Below are Poisson's ratio and volume per atom of 10 crystals that contain magnesium. None of the values is measured. They were computed in UPET 0.3.1 with PET-OMat-S.

```
crystal        structure  Poisson's ratio  volume per atom (Å³)
MgNbPt2           P4/mmm           0.2715                16.171
Li5MgP            P4/mmm           0.2779                18.478
Y2MgAu2Sn           P3m1           0.3475                23.908
Mg3Zn5Cd2Te10         Pm           0.3112                32.364
MgAl3               Cmmm           0.2955                17.791
MgZn4Te5             R3m           0.3087                30.529
Mg2VO3              Immm           0.2121                10.087
Mg2SnO4           spinel           0.2636                11.643
CaMgSn2           P4/mmm           0.2926                25.881
MgCd5Te5Se            Cm           0.3371                34.816
```

At the top of the Poisson's ratio range is Y2MgAu2Sn, with 0.3475. At the bottom is Mg2VO3, with 0.2121. The volume per atom and the Poisson's ratio tend to rise together. Crystals with a larger volume per atom mostly have a higher Poisson's ratio. The trend fails for Mg3Zn5Cd2Te10 and Y2MgAu2Sn. By volume per atom, Mg3Zn5Cd2Te10 is ahead: 32.364 Å³ against 23.908 Å³. By Poisson's ratio, the result is lower for Mg3Zn5Cd2Te10: 0.3112 against 0.3475. Of the crystals listed, 3 contain tellurium. On average, their Poisson's ratio is 0.3190. For the others it is 0.2801.